All 10 films that contain nitrogen in the table were calculated in UPET with PET-OMat-S, and the mean nearest-neighbour distance and surface energy given are the resulting values.

| crystal | crystal structure | film | mean nearest-neighbour distance (Å) | surface energy (J/m²) |
|---|---|---|---|---|
| InN(001) | rock salt | 4.7 Å | 2.3062 | 0.7 |
| YSc2InN4(100) | I-4m2 | 6.9 Å | 2.2397 | 0.9 |
| Ti2CN(110) | P4/mmm | 8.5 Å | 2.0842 | 1.3 |
| CrMoCN(11-20) | P3m1 | 8.3 Å | 1.9880 | 2.1 |
| Al2PN(11-20) | R3m | 7.0 Å | 1.9796 | 0.5 |
| ScGaN2(11-20) | P3m1 | 8.4 Å | 1.9604 | 1.3 |
| GaN(11-20) | R-3m | 9.4 Å | 1.7069 | 1.4 |
| P3N5(100) | Imm2 | 6.5 Å | 1.6468 | 3.1 |
| AlBN2(11-20) | R3m | 4.3 Å | 1.6099 | 1.6 |
| WN2(11-20) | P6_3/mmc | 4.4 Å | 1.5507 | 3.2 |

The mean nearest-neighbour distance and the surface energy run roughly against each other in this table, in that a larger mean nearest-neighbour distance usually comes with a lower surface energy. One exception is YSc2InN4(100) against Al2PN(11-20): YSc2InN4(100) has the larger mean nearest-neighbour distance (2.2397 Å against 1.9796 Å), yet its surface energy is higher, at 0.9 J/m² compared with 0.5 J/m². CrMoCN(11-20) and Al2PN(11-20) have almost the same mean nearest-neighbour distance (1.9880 Å and 1.9796 Å), but their surface energy differs clearly: 2.1 J/m² against 0.5 J/m². The mean nearest-neighbour distance ranges from 1.5507 Å for WN2(11-20) up to 2.3062 Å for InN(001).